Minimum optical phonon frequency, maximum zone-centre phonon frequency without LO shift and lattice parameter a for crystals of space group F-43m that contain sulfur

The table lists minimum optical phonon frequency, maximum zone-centre phonon frequency without LO shift and lattice parameter a for 8 crystals of space group F-43m that contain sulfur, calculated with PBE in the unnamed plane-wave code.

| crystal | min. optical phonon at Γ (cm⁻¹) | max. phonon at Γ, no LO shift (cm⁻¹) | a (Å) |
|---|---|---|---|
| CuSO4 | -134.10 | 1021 | 7.9048 |
| HgSO4 | -148.89 | 1072 | 8.5074 |
| CaSO4 | -29.94 | 1075 | 8.5323 |
| Cr4AlCuS8 | 120.10 | 398 | 9.9641 |
| ReTeS | 85.62 | 435 | 10.1829 |
| MoTeS | 78.65 | 418 | 10.3255 |
| TaTeS | 68.73 | 379 | 10.6359 |
| NbTeS | 63.39 | 377 | 10.6688 |

The lattice parameter a is mostly smaller where the maximum zone-centre phonon frequency without LO shift is higher. Compare CaSO4 with CuSO4. With 1075 cm⁻¹, CaSO4 has the higher maximum zone-centre phonon frequency without LO shift (against 1021 cm⁻¹), yet its lattice parameter a of 8.5323 Å is larger than the 7.9048 Å of CuSO4. The largest lattice parameter a belongs to NbTeS (10.6688 Å), the smallest to CuSO4 (7.9048 Å). Mean lattice parameter a: 8.3148 Å for the 3 crystals that contain oxygen, 10.3554 Å for the rest. In this table, a frequency below zero marks an imaginary mode and thus a structure that is not stable in this form.